**Table of elastic constants C44 for crystals of space group P3m1**

Listed below are 12 crystals of space group P3m1 with their elastic constants C44. These are calculated values, obtained with PBEsol in VASP. The mean atomic mass in the table is not a result of the calculations. It follows directly from the formula.

```
crystal,C44 (GPa),mean atomic mass (u)
Zn2PI,5.22,72.2
InAuSb2,8.38,138.8
Hg4Te3Se,11.39,158.0
MgCd3TeSe3,11.56,90.8
Hg3SeS2,12.98,124.1
Sc2CS,17.24,33.5
Al3Ga3Sb5As,24.43,81.2
Zn6TeSe3S2,24.51,68.4
ScIn2N3,38.53,52.8
AlB2Sb2As,50.40,61.2
GaIn2N3,51.82,56.9
B2SbAs,83.65,54.6
```

There is a general tendency for the mean atomic mass to be lower where the elastic constant C44 is higher. For AlB2Sb2As and Sc2CS the tendency is reversed. The elastic constant C44 is 50.40 GPa for AlB2Sb2As and 17.24 GPa for Sc2CS, while the mean atomic mass is 61.2 u and 33.5 u, so that the mean atomic mass of AlB2Sb2As is higher despite its higher elastic constant C44.

Although the elastic constant C44 of Hg4Te3Se and that of MgCd3TeSe3 are almost equal, at 11.39 GPa and 11.56 GPa, their mean atomic mass differs clearly: 158.0 u against 90.8 u. Of the crystals in the table, B2SbAs has the highest elastic constant C44, at 83.65 GPa, and Zn2PI has the lowest elastic constant C44, at 5.22 GPa. The mean elastic constant C44 is 52.83 GPa for the 3 crystals that contain arsenic, against 20.18 GPa for the rest.